## Crystals of four elements: elastic constant C33 and transverse speed of sound

In the table, 15 crystals of four elements are given with their elastic constant C33 and transverse speed of sound, which were obtained from MACE-MPA-0 calculations in MACE 0.3.16.

```
crystal              C33 (GPa)  transverse speed of sound (km/s)
Ta2NbVC4 (P4/mmm)       706.16                               4.4
Ba3Zr2TiO9 (P4/mmm)     283.95                               3.9
Mg2ZnCdO4 (R-3m)        270.42                               3.5
ZrHfGe2O8 (P-4m2)       244.66                               3.1
Ti3Ta2CuRu4 (P4mm)      224.34                               2.5
CaLi2SiO4 (P3_121)      196.86                               4.4
GaInBi2O6 (P-6m2)       188.12                               2.4
SrPd2AsP (I4mm)         120.27                               2.0
MgZn4SeS4 (R3m)         118.68                               2.7
Mg2BeSeS2 (P3m1)        115.80                               2.4
CaNbNO2 (P4mm)          100.13                               3.3
Mg8TeSe3S4 (P3m1)        81.92                               2.5
SnPbSeS (R3m)            58.13                               1.7
CaLi4ZnSn2 (R-3m)        55.50                               1.6
BaInAuAs2 (P3m1)         50.34                               1.6
```

The highest elastic constant C33 in the table is found for Ta2NbVC4 (706.16 GPa), the lowest for BaInAuAs2 (50.34 GPa). In general, the transverse speed of sound is higher where the elastic constant C33 is higher. An exception is found for GaInBi2O6 and CaNbNO2: the elastic constant C33 of GaInBi2O6 is higher (188.12 GPa against 100.13 GPa), yet its transverse speed of sound is lower (2.4 km/s against 3.3 km/s).